Calculated defect formation energy and maximum shift of a host atom of point defects in crystals that contain sulfur

Listed here are the defect formation energy and maximum shift of a host atom of 7 point defects in crystals that contain sulfur, as obtained from PET-OMat-S calculations run in UPET 0.3.1.

| crystal | crystal structure | defect | defect formation energy (eV) | max. shift of a host atom (Å) |
|---|---|---|---|---|
| TiSn3TeS7 | R3m | S vacancy (site 3 of 3), cell of 23 atoms | 1.000 | 0.2 |
| SnSeS | Imma | Sn interstitial, cell of 25 atoms | 0.212 | 0.1 |
| FeNiSb2S2 | Pm | Fe vacancy, cell of 23 atoms | 0.901 | 0.2 |
| CdZnS2 | P-4m2 | Cd-on-Zn antisite, cell of 32 atoms | 0.340 | 0.2 |
| Li3BS3 | Pnma | S vacancy (site 1 of 2), cell of 27 atoms | 3.938 | 0.4 |
| SrS | rock salt | Li interstitial, cell of 33 atoms | 0.654 | 0.3 |
| Ge3TeSeS | Cm | S interstitial, −1.5% biaxial strain in the (11-20) plane, cell of 25 atoms | 1.491 | 1.0 |

If one sorts the crystals by defect formation energy, the maximum shift of a host atom mostly increases along with it: a higher defect formation energy tends to come with a larger maximum shift of a host atom. The tendency does not hold for the S vacancy in TiSn3TeS7 and the Li interstitial in SrS. With 1.000 eV against 0.654 eV, the S vacancy in TiSn3TeS7 has the higher defect formation energy, but with 0.2 Å against 0.3 Å, its maximum shift of a host atom is smaller. The largest maximum shift of a host atom in the table belongs to the S interstitial in Ge3TeSeS, at 1.0 Å. The smallest belongs to the Sn interstitial in SnSeS, at 0.1 Å.